# Work function and mean nearest-neighbour distance for a set of films that contain aluminium

Consider 18 films that contain aluminium. For each of them, work function and mean nearest-neighbour distance were calculated with PBEsol, using the unnamed code, and the results are collected in the table.

\begin{tabular}{lrrrr}
\hline
crystal & crystal structure & film & work function (eV) & mean nearest-neighbour distance (Å) \\
\hline
TaAl2WSi2(010) & – & 8 Å, Al at the surface & 3.3 & 2.62 \\
Th2Al(101) & I4/mcm & 13.5 Å & 3.3 & 3.03 \\
ThLuAl6(11-20) & P-6m2 & 9.4 Å & 3.8 & 2.81 \\
Y2AlRe2Sb(010) & Amm2 & 6.3 Å & 3.9 & 2.66 \\
YAl2Si2(11-20) & P-3m1 & 6.3 Å & 4.1 & 2.57 \\
Al6Co5Cu5Sn4(110) & – & 10 Å, Sn at the surface & 4.2 & 2.46 \\
TiNbAl2Ru4(10-10) & R-3m & 3.7 Å & 4.3 & 2.45 \\
Al2CuAg(110) & Pmmm & 10.2 Å & 4.5 & 2.59 \\
TiAl2Ag4W(110) & – & 8 Å, W at the surface & 4.5 & 2.66 \\
AlCu8(110) & I4/mmm & 10.8 Å & 4.6 & 2.50 \\
AlPd(110) & – & 10 Å, Al at the surface & 4.6 & 2.52 \\
AlGa5Pt6(110) & – & 10 Å, Al at the surface & 4.6 & 2.51 \\
Al5CoRu4(110) & P4/mmm & 4.2 Å & 4.8 & 2.50 \\
YAl4N5(100) & C2/m & 8.7 Å & 4.8 & 1.97 \\
AlNi(110) & CsCl type & 8.1 Å & 4.8 & 2.43 \\
Al2NiRu(110) & – & 10 Å, Al at the surface & 4.9 & 2.49 \\
AlCu3Pt4(100) & I4/mmm & 7.9 Å & 5.1 & 2.56 \\
Al4SbP3(11-20) & R3m & 6.0 Å & 5.2 & 2.38 \\
\hline
\end{tabular}

Both TaAl2WSi2(010) and TiAl2Ag4W(110) have close values of mean nearest-neighbour distance (2.62 Å and 2.66 Å), yet TaAl2WSi2(010) has a work function of 3.3 eV and TiAl2Ag4W(110) one of 4.5 eV. Next, set mean nearest-neighbour distance against work function. On the whole, the crystals with a larger mean nearest-neighbour distance are those with a smaller work function. AlCu3Pt4(100) runs against this trend. Its mean nearest-neighbour distance is larger than that of TiNbAl2Ru4(10-10) (2.56 Å against 2.45 Å), yet its work function is larger (5.1 eV against 4.3 eV).